**Work function and density of states near the Fermi level of films that contain molybdenum**

We calculate the work function and density of states near the Fermi level of 12 films that contain molybdenum with PBEsol, using GPAW 26.7.0, and collect the results below. We relax all structures with PBE before these calculations.

```
crystal         crystal structure                     film  work function (eV)  DOS within 0.2 eV of the Fermi level (states/eV per atom)
NiMo(001)                       –  11 Å, Mo at the surface               4.299                                                       1.59
TiMo(001)                       –  10 Å, Ti at the surface               3.520                                                       1.33
VMoGe4(010)                P2_1/m                    3.4 Å               4.552                                                       1.25
ZrMoSi(110)                  Fmmm                    8.8 Å               3.918                                                       0.93
WMo(001)                        –   9 Å, Mo at the surface               4.800                                                       0.83
TiMoC(11-20)                 P3m1                    7.5 Å               3.601                                                       0.80
TaWMo2(010)                     –    9 Å, W at the surface               4.717                                                       0.76
TaW2Mo(001)                     –   9 Å, Ta at the surface               4.855                                                       0.74
TiMoSi2(100)               Pmn2_1                    7.9 Å               4.370                                                       0.73
WMoSi2Ge2(100)                  –   8 Å, Ge at the surface               4.505                                                       0.68
CoMo2S4(100)                 C2/m                   11.3 Å               3.920                                                       0.61
WMoSi4(100)                  C2/m                    7.9 Å               4.494                                                       0.56
```

The density of states near the Fermi level ranges from 0.56 states/eV per atom for WMoSi4(100) up to 1.59 states/eV per atom for NiMo(001). Across the table, the density of states near the Fermi level and the work function vary without a clear connection.